### Mean nearest-neighbour distances in a set of crystals that contain tellurium

The mean nearest-neighbour distances tabulated here were calculated for 8 crystals that contain tellurium. The calculations used PBEsol+D3(BJ)-ATM and were run in the unnamed code. The mean atomic mass is not a calculated result but follows directly from the chemical formula.

```
crystal	structure	mean atomic mass (u)	mean nearest-neighbour distance (Å)
Zn3HgTe4	P-43m	113	2.63
HgZnTe2	P-4m2	130	2.65
ZnTe	zinc blende	96	2.60
TiTe2	CdI2 type	101	2.72
ZnHg3Te4	P-43m	147	2.68
Mg4TeSe3	Pm-3m	58	2.76
GaInTe2	P-6m2	110	2.66
HgTe	zinc blende	164	2.79
```

In terms of mean nearest-neighbour distance, HgTe (2.79 Å) and ZnTe (2.60 Å) mark the two ends of the range. Within this set, knowing the mean atomic mass of a crystal says little about its mean nearest-neighbour distance.